We used Elk 10.4.9 with PBEsol to calculate the densities of states at the Fermi level of 8 crystals with the rock-salt structure. The table shows what came out. The mean atomic mass column is simply worked out from each formula.

| crystal | DOS at the Fermi level (states/eV per atom) | mean atomic mass (u) |
|---|---|---|
| ScN | 0.03 | 29.48 |
| CdO | 0.05 | 64.20 |
| HfN | 0.30 | 96.25 |
| ZrN | 0.33 | 52.62 |
| WC | 0.56 | 97.93 |
| FeO | 0.57 | 35.92 |
| CuO | 0.71 | 39.77 |
| NiO | 0.90 | 37.35 |

We looked for a link between the mean atomic mass and the density of states at the Fermi level, but in this table there is no clear one. On average, the density of states at the Fermi level is 0.22 states/eV per atom for the 3 crystals that contain nitrogen and 0.56 states/eV per atom for the rest.